For 9 crystals that contain cadmium, we worked out the volume per atom and density. The method was PBE, and the program was the unnamed code. The table shows the values. Unlike the other columns, the mean atomic mass is not calculated. It is taken from the formula.

| crystal | structure | mean atomic mass (u) | volume per atom (Å³) | density (g/cm³) |
|---|---|---|---|---|
| ZnCd2S3 | P4mm | 64 | 25.2 | 4.25 |
| ZnCd2Se3 | P6/mmm | 88 | 36.1 | 4.04 |
| Na4CdIr | F-43m | 66 | 21.2 | 5.17 |
| Sr2CdP3 | P6/mmm | 63 | 37.0 | 2.85 |
| ZnCd3Te2 | P-3m1 | 110 | 31.4 | 5.80 |
| TiCdTe3 | cubic perovskite | 109 | 31.4 | 5.75 |
| Cd5Se | R-3m | 107 | 25.6 | 6.93 |
| BaCd3Se4 | Amm2 | 99 | 31.4 | 5.22 |
| Cd4SeS3 | P6_3mc | 78 | 26.9 | 4.82 |

The mean atomic mass and the density tend to rise together. A crystal with a higher mean atomic mass usually has a higher density too. ZnCd2Se3 and Na4CdIr go against this trend. The mean atomic mass of ZnCd2Se3 is higher (88 u against 66 u). But its density is lower (4.04 g/cm³ against 5.17 g/cm³). ZnCd2Se3 is less dense than Na4CdIr even with heavier atoms. Its volume per atom is larger. It is 36.1 Å³ for ZnCd2Se3 and 21.2 Å³ for Na4CdIr.